## Results for crystals that contain indium: formation energy and volume per atom

The following 8 crystals that contain indium were calculated with PBEsol in SIESTA, and the table gives their formation energy and volume per atom.

| crystal | formation energy (eV/atom) | volume per atom (Å³) |
|---|---|---|
| InPb3 (Fm-3m) | 0.0252 | 29.786 |
| GaIn5As5P (Cm) | -0.2288 | 27.239 |
| In2Au2Bi (P3m1) | -0.0446 | 24.320 |
| In8NiAu (C222) | -0.0579 | 23.195 |
| Li4GaIn2As (R-3m) | -0.3446 | 17.360 |
| ScInCdO4 (R3m) | -2.2792 | 13.798 |
| Ba2VInO6 (P4/mmm) | -2.5659 | 13.592 |
| YScInN3 (Imm2) | -1.4433 | 12.831 |

There is a tendency for the volume per atom to be larger in crystals whose formation energy is higher, with some exceptions. The tendency does not hold for In2Au2Bi compared with GaIn5As5P. With a higher formation energy (-0.0446 eV/atom, against -0.2288 eV/atom for GaIn5As5P), In2Au2Bi has a smaller volume per atom, 24.320 Å³ against 27.239 Å³. The volume per atom ranges from 12.831 Å³ for YScInN3 to 29.786 Å³ for InPb3.